## Table of defect formation energy and gap between filled and empty levels for magnesium interstitials

Here the calculated defect formation energy and gap between filled and empty levels are shown for 9 magnesium interstitials. The values come from PBE calculations carried out in Quantum ESPRESSO 7.5.

| crystal | crystal structure | defect | defect formation energy (eV) | gap between filled and empty levels (eV) |
|---|---|---|---|---|
| MgSiN2 | Pna2_1 | Mg interstitial, cell of 33 atoms | 7.45 | 1.7 |
| Na2MgSiO4 | Pc | Mg interstitial, cell of 33 atoms | 3.78 | 0.7 |
| Mg2Zn3O5 | R3m | Mg interstitial, cell of 31 atoms | 0.72 | 0.5 |
| Mg2Zn3CdO6 | P3m1 | Mg interstitial, cell of 37 atoms | −0.71 | 0.4 |
| MgZn2SeS2 | P3m1 | Mg interstitial, +1.5% biaxial strain in the (0001) plane, cell of 25 atoms | 1.50 | 0.1 |
| Mg3MnTe4 | P-4m2 | Mg interstitial, cell of 33 atoms | 0.76 | 0.1 |
| MgTe | wurtzite | Mg interstitial, cell of 37 atoms | 3.75 | 0.1 |
| MgO | P6_3/mmc | Mg interstitial, cell of 33 atoms | 6.01 | 0.0 |
| MgZn3Cd2O6 | P3m1 | Mg interstitial, cell of 37 atoms | −0.69 | 0.0 |

The defect formation energy ranges from −0.71 eV for the Mg interstitial in Mg2Zn3CdO6 to 7.45 eV for the Mg interstitial in MgSiN2. The values in the table do not show any clear tendency linking the gap between filled and empty levels with the defect formation energy. The 4 crystals that contain zinc have a mean defect formation energy of 0.21 eV, against 4.35 eV for the rest.

The defect energies are given for neutral defects, with atoms exchanged with the pure elements.